The table lists band gaps for 6 crystals that contain sodium, calculated with PW91 in GPAW 26.7.0. Atomic positions and cells were first relaxed with LDA. Mean atomic mass is fixed by the formula, so it is not a result of these calculations.

```
crystal   structure  band gap (eV)  mean atomic mass (u)
Na2NiAs2       Cmcm          0.000                  50.9
NaAu3S2       Fd-3m          0.274                 113.0
NaAg3S2       Fd-3m          1.158                  68.5
NaTaSO2      P4/mmm          1.254                  53.6
K3NaS2        Fd-3m          1.946                  34.1
NaLi3S2       Fd-3m          3.410                  18.0
```

Band gap ranges from 0.000 eV for Na2NiAs2 to 3.410 eV for NaLi3S2. The band gap and the mean atomic mass tend to move in opposite directions: a larger band gap mostly comes with a lower mean atomic mass. Compare NaAg3S2 and Na2NiAs2: the band gap is larger for NaAg3S2 (1.158 eV, against 0.000 eV), but the mean atomic mass is higher (68.5 u, against 50.9 u). Band gaps from PW91 are usually smaller than measured ones.